Listed below are 9 films with (110) faces with their density of states near the Fermi level and maximum atomic spin moment. These are calculated values, obtained with PBE in FLEUR MaX-R8.1. All structures had first been relaxed with PBEsol, and the calculations were made on those.

| crystal | crystal structure | film | DOS within 0.2 eV of the Fermi level (states/eV per atom) | max. spin moment of an atom (μB) |
|---|---|---|---|---|
| Nb2CrFe(110) | P4/mmm | 8.6 Å | 0.88 | 1.28 |
| CrN(110) | rock salt | 4.3 Å | 0.77 | 2.02 |
| Fe2CoNi(110) | – | 8 Å, Ni at the surface | 0.87 | 2.96 |
| FeNi(110) | P4/mmm | 8.8 Å | 0.85 | 2.92 |
| Fe2PdPt(110) | Pmmm | 4.3 Å | 0.92 | 3.00 |
| MnGa(110) | P4/mmm | 9.4 Å | 0.70 | 3.04 |
| AlFe(110) | CsCl type | 6.0 Å | 1.23 | 1.82 |
| V2RhIr(110) | – | 8 Å, Rh at the surface | 1.24 | 0.00 |
| Ni(110) | fcc | 7.3 Å | 1.69 | 0.79 |

Of the crystals in the table, MnGa(110) has the largest maximum atomic spin moment, at 3.04 μB, and V2RhIr(110) has the smallest maximum atomic spin moment, at 0.00 μB. There is a general tendency for the maximum atomic spin moment to be smaller where the density of states near the Fermi level is higher. An exception can be seen in Fe2PdPt(110), whose density of states near the Fermi level (0.92 states/eV per atom) is higher than that of CrN(110) (0.77 states/eV per atom), while its maximum atomic spin moment (3.00 μB) is larger than that of CrN(110) (2.02 μB). Although the density of states near the Fermi level of AlFe(110) and that of V2RhIr(110) are almost equal, at 1.23 states/eV per atom and 1.24 states/eV per atom, their maximum atomic spin moment differs clearly: 1.82 μB against 0.00 μB.